The gap between filled and empty levels and maximum shift of a host atom of 6 point defects in crystals that contain palladium were computed at the r2SCAN level with the unnamed code. The table below gives the results.

```
crystal,crystal structure,defect,gap between filled and empty levels (eV),max. shift of a host atom (Å)
ZrPdSn,half-Heusler,"Sn vacancy, cell of 23 atoms",0.000,0.03
ScPdSb,half-Heusler,"Cu interstitial, cell of 25 atoms",0.000,0.04
PdN2O6,–,"N vacancy, sheet, cell of 35 atoms",1.342,1.19
PdSnS,Pca2_1,"S-on-Pd antisite, cell of 24 atoms",0.207,0.24
K2PdC2,P-3m1,"C interstitial, cell of 31 atoms",0.302,1.57
YPdBi,half-Heusler,"Bi vacancy, cell of 23 atoms",0.000,0.08
```

The largest maximum shift of a host atom in the table belonged to the C interstitial in K2PdC2 (1.57 Å), the smallest to the Sn vacancy in ZrPdSn (0.03 Å). The gap between filled and empty levels mostly rose with the maximum shift of a host atom across the table. An exception appeared between the C interstitial in K2PdC2 and the N vacancy in PdN2O6. The maximum shift of a host atom was 1.57 Å for the C interstitial in K2PdC2 and 1.19 Å for the N vacancy in PdN2O6, but the gap between filled and empty levels was 0.302 eV and 1.342 eV, so the gap between filled and empty levels of the C interstitial in K2PdC2 was smaller.